# Mean nearest-neighbour distance, Fermi velocity, density and formation energy of crystals that contain tantalum

Here 8 crystals that contain tantalum appear with their mean nearest-neighbour distance, Fermi velocity, density and formation energy, each computed with PBE+rVV10L using VASP.

| crystal | structure | mean nearest-neighbour distance (Å) | mean Fermi velocity (×10⁵ m/s) | density (g/cm³) | formation energy (eV/atom) |
|---|---|---|---|---|---|
| TaS2 | R3m | 2.478 | 2.7 | 6.874 | -1.1239 |
| TaNbW2 | P4/mmm | 2.799 | 6.6 | 15.772 | -0.0686 |
| TaW2Mo | P4/mmm | 2.771 | 7.7 | 16.330 | -0.0753 |
| TaCoNiRu | F-43m | 2.599 | 1.6 | 12.277 | -0.0270 |
| TaNbN2 | P-6m2 | 2.210 | 4.3 | 11.742 | -1.2123 |
| TaNbP2 | P-6m2 | 2.541 | 3.7 | 8.748 | -0.9965 |
| TaMoN2 | Pmm2 | 2.200 | 4.4 | 12.056 | -0.8478 |
| TiTaW2 | P4/mmm | 2.776 | 4.8 | 15.031 | -0.0011 |

The Fermi velocity peaks at 7.7 ×10⁵ m/s for TaW2Mo and bottoms out at 1.6 ×10⁵ m/s for TaCoNiRu. A higher density tends to go with a higher Fermi velocity. Compare TaCoNiRu with TaNbN2: TaCoNiRu has the higher density (12.277 g/cm³ versus 11.742 g/cm³) but the lower Fermi velocity (1.6 ×10⁵ m/s versus 4.3 ×10⁵ m/s).